Effective hole mass, effective electron mass and band gap of single layers that contain selenium

Calculations with PBEsol, run in GPAW 26.7.0, provide the effective hole mass, effective electron mass and band gap of the 6 single layers that contain selenium listed below. The atomic positions and cell shapes had been optimized beforehand with r2SCAN+D3(BJ).

\begin{tabular}{lrrr}
\hline
crystal & hole mass (mₑ) & electron mass (mₑ) & band gap (eV) \\
\hline
Hf3SeS5 & 0.234 & 0.41 & 1.1 \\
BiSbTeSe2 & 0.487 & 0.10 & 0.8 \\
Mo4Se7S & 0.607 & 0.51 & 1.5 \\
MoSe2 & 0.608 & 0.51 & 1.5 \\
MoTeSe & 0.773 & 0.58 & 1.3 \\
GaInTeSe & 3.308 & 0.14 & 1.6 \\
\hline
\end{tabular}

The band gap is largest for GaInTeSe, with 1.6 eV, and smallest for BiSbTeSe2, with 0.8 eV. A larger band gap is usually accompanied by a larger effective hole mass in this table. Not every pair follows the trend. Mo4Se7S, whose band gap is larger than that of MoTeSe (1.5 eV versus 1.3 eV), has an effective hole mass of 0.607 mₑ, which is smaller than the 0.773 mₑ found for MoTeSe. Splitting the table into the 3 crystals that contain molybdenum and the remainder gives mean band gaps of 1.4 eV and 1.2 eV, respectively.